This table covers 15 arsenic-doped crystals that contain germanium. For each crystal it gives change in volume per atom and distance to the site's neighbours. The values come from SevenNet-l3i5 calculations run in SevenNet 0.13.0.

| crystal | crystal structure | defect | change in volume (%) | mean distance to neighbours (Å) |
|---|---|---|---|---|
| BeCu2GeSe4 | I-42m | As-doped, cell of 32 atoms | -0.07 | 2.37 |
| Si3Ge2C | P3m1 | As-doped, cell of 24 atoms | 0.79 | 2.41 |
| SiGe | P-3m1 | As-doped, cell of 48 atoms | -0.02 | 2.45 |
| Si5Ge | P2/m | As-doped, cell of 24 atoms | 0.02 | 2.47 |
| Si5Ge2 | R3m | As-doped, cell of 42 atoms | 0.36 | 2.48 |
| Si2Ge | P-3m1 | As-doped, cell of 24 atoms | 0.21 | 2.50 |
| Si7Ge9 | P3m1 | As-doped, cell of 48 atoms | 0.43 | 2.52 |
| MgGeP2 | I-42d | As-doped, cell of 32 atoms | 0.72 | 2.53 |
| NiPdGe | P4/nmm | As-doped, cell of 24 atoms | 0.24 | 2.54 |
| SiGe3 | R-3m | As-doped, +1% biaxial strain in the (0001) plane, cell of 32 atoms | 0.17 | 2.54 |
| SiGe2 | P3m1 | As-doped, +4.5% biaxial strain in the (0001) plane, cell of 24 atoms | 0.29 | 2.57 |
| PtGe | Pnma | As-doped, cell of 32 atoms | 0.18 | 2.63 |
| CdCuGe | Ima2 | As-doped, cell of 24 atoms | 0.23 | 2.64 |
| WSiGe | C2/m | As-doped, cell of 36 atoms | 0.07 | 2.72 |
| Nb3Ge | Pm-3n | As-doped, cell of 32 atoms | -0.07 | 2.90 |

Knowing the change in volume per atom of a crystal in this table says little about its distance to the site's neighbours.